## Computed mean nearest-neighbour distance, formation energy and density for crystals of three elements

For 15 crystals of three elements, the mean nearest-neighbour distance, formation energy and density were calculated with PBEsol using GPAW, and the results are collected below. The mean atomic mass is taken from the formulas. It is not an output of the calculations.

| crystal | structure | mean nearest-neighbour distance (Å) | formation energy (eV/atom) | mean atomic mass (u) | density (g/cm³) |
|---|---|---|---|---|---|
| NaLi2H3 | P-3m1 | 2.11 | −0.327 | 6.6 | 1.1 |
| TiFeO3 | R-3 | 1.93 | −2.252 | 30.3 | 5.0 |
| CrMoO6 | P4mm | 1.71 | −1.697 | 30.5 | 3.7 |
| Ca3GeP | Pm-3m | 2.89 | −0.579 | 44.8 | 2.5 |
| ZnSnO3 | R3c | 2.01 | −1.616 | 46.4 | 6.9 |
| NaSbS2 | R-3m | 2.78 | −0.691 | 52.2 | 3.9 |
| AlMo3C2 | P6_3/mmc | 2.22 | −0.106 | 56.5 | 7.7 |
| AgGaS2 | I-42d | 2.36 | −0.520 | 60.4 | 4.7 |
| VW3Si8 | Cmmm | 2.57 | −0.467 | 68.9 | 8.7 |
| Sr2AsBr | R-3m | 3.11 | −1.644 | 82.5 | 4.3 |
| Cd4TeS3 | Pm-3m | 2.78 | −0.401 | 84.2 | 6.5 |
| RbYTe2 | P6_3/mmc | 3.20 | −1.390 | 107.4 | 5.0 |
| Sr4BiSb | Cmmm | 3.36 | −0.837 | 113.5 | 5.1 |
| Au2PbP2 | Cmcm | 2.39 | −0.150 | 132.6 | 10.6 |
| TaW2Mo | F-43m | 2.75 | −0.112 | 161.1 | 16.7 |

Values of density range from 1.1 g/cm³ for NaLi2H3 to 16.7 g/cm³ for TaW2Mo. A higher density mostly goes with a higher mean atomic mass, though not in every case. Compared with Sr2AsBr, ZnSnO3 has a higher density (6.9 g/cm³ versus 4.3 g/cm³) and yet a lower mean atomic mass (46.4 u versus 82.5 u). Sr2AsBr is less dense than ZnSnO3 even though its atoms are heavier. The reason is that they take up more room, with a volume per atom of 32.140 Å³ against 11.234 Å³. The mean density is 9.4 g/cm³ among the 3 crystals that contain molybdenum and 5.4 g/cm³ among the rest.